Listed below are the Young's modulus, transverse speed of sound and bulk modulus of 6 crystals that contain magnesium, each of them calculated at the PBEsol level with the unnamed code.

| crystal | structure | Young's modulus (GPa) | transverse speed of sound (km/s) | bulk modulus (GPa) |
|---|---|---|---|---|
| MgNi5Te6 | P-31m | 82 | 1.9 | 99 |
| Mg2VO3 | C2/m | 286 | 5.2 | 167 |
| MgCd3Se2S2 | Cmm2 | 44 | 1.9 | 55 |
| MgCdPb2P4 | I-4 | 61 | 2.1 | 55 |
| MgZnGe2As4 | I-4 | 79 | 2.6 | 62 |
| Mg3ZnCd2Te6 | P31m | 36 | 1.7 | 40 |

There is a general tendency for the bulk modulus to increase along with the Young's modulus: a higher Young's modulus usually goes together with a higher bulk modulus.